The values in the table come from Stillinger-Weber calculations in LAMMPS and give the shear modulus, bulk modulus, density and transverse speed of sound of 14 crystals of four elements.

| crystal | structure | shear modulus (GPa) | bulk modulus (GPa) | density (g/cm³) | transverse speed of sound (km/s) |
|---|---|---|---|---|---|
| Hg5TeSeS3 | Imm2 | 19.1 | 57.43 | 7.96 | 1.549 |
| ZnHg3Te3S | Pmm2 | 16.9 | 49.53 | 7.49 | 1.504 |
| Cd2Hg2Te3Se | Cm | 18.4 | 44.67 | 6.99 | 1.624 |
| ZnHgSeS | Pmm2 | 26.9 | 69.50 | 6.54 | 2.029 |
| Cd4HgSe4S | R3m | 29.9 | 54.63 | 6.10 | 2.214 |
| ZnCd3Te3Se | Amm2 | 22.2 | 47.28 | 5.81 | 1.956 |
| Zn2HgSeS2 | Cm | 28.9 | 74.74 | 5.81 | 2.230 |
| ZnCd4Te3Se2 | R3m | 24.2 | 49.31 | 5.79 | 2.044 |
| ZnCdHgS3 | Imm2 | 28.1 | 71.78 | 5.69 | 2.224 |
| Cd6TeSe4S | Cm | 29.9 | 52.36 | 5.65 | 2.298 |
| Zn6Te4SeS | P3 | 30.1 | 76.19 | 5.41 | 2.358 |
| Zn5HgTeS5 | P3m1 | 13.4 | 85.50 | 5.14 | 1.615 |
| Zn3Cd2HgS6 | P1 | 28.7 | 69.94 | 5.06 | 2.381 |
| ZnCd5SeS5 | Cm | 39.1 | 63.06 | 4.91 | 2.821 |

Where the shear modulus is higher, the transverse speed of sound is mostly higher too. The tendency does not hold for Cd4HgSe4S and Zn3Cd2HgS6. With 29.9 GPa against 28.7 GPa, Cd4HgSe4S has the higher shear modulus, yet its transverse speed of sound is lower: 2.214 km/s against 2.381 km/s. The shear modulus is highest for ZnCd5SeS5, at 39.1 GPa, and lowest for Zn5HgTeS5, at 13.4 GPa. For the crystals that contain tellurium, 8 in number, the mean shear modulus is 21.8 GPa, while the remaining crystals average 30.3 GPa.